### Calculated mean nearest-neighbour distance and surface energy for films that contain cobalt

Listed below are 11 films that contain cobalt with their mean nearest-neighbour distance and surface energy, all calculated in UPET with PET-OMat-S.

<table>
<tr><th>crystal</th><th>crystal structure</th><th>film</th><th>mean nearest-neighbour distance (Å)</th><th>surface energy (J/m²)</th></tr>
<tr><td>Ti3CoPd2Ge3(010)</td><td>Amm2</td><td>17.2 Å</td><td>2.4975</td><td>1.799</td></tr>
<tr><td>CoAg(11-20)</td><td>WC type</td><td>8.0 Å</td><td>2.4834</td><td>0.850</td></tr>
<tr><td>AlCo(001)</td><td>C2/m</td><td>11.6 Å</td><td>2.4660</td><td>1.858</td></tr>
<tr><td>Ti2Al3Co3(11-20)</td><td>R3m</td><td>4.1 Å</td><td>2.4439</td><td>1.440</td></tr>
<tr><td>Al2CoNi(110)</td><td>Pmm2</td><td>6.5 Å</td><td>2.4307</td><td>1.300</td></tr>
<tr><td>FeCo(11-20)</td><td>R-3m</td><td>8.9 Å</td><td>2.4239</td><td>2.439</td></tr>
<tr><td>CoCu(100)</td><td>C2/m</td><td>12.1 Å</td><td>2.4237</td><td>1.763</td></tr>
<tr><td>CaCoNiAs2(100)</td><td>I-4m2</td><td>6.0 Å</td><td>2.4219</td><td>0.921</td></tr>
<tr><td>CoCu2(110)</td><td>C2/m</td><td>7.1 Å</td><td>2.4105</td><td>1.969</td></tr>
<tr><td>CoNi(10-10)</td><td>R-3m</td><td>3.5 Å</td><td>2.3878</td><td>2.434</td></tr>
<tr><td>CoNiSi4(101)</td><td>P4/mmm</td><td>12.3 Å</td><td>2.3059</td><td>1.306</td></tr>
</table>

No clear link between the surface energy and the mean nearest-neighbour distance appears in these data. Of the crystals listed, Ti3CoPd2Ge3(010) has the largest mean nearest-neighbour distance, at 2.4975 Å, and CoNiSi4(101) the smallest, at 2.3059 Å.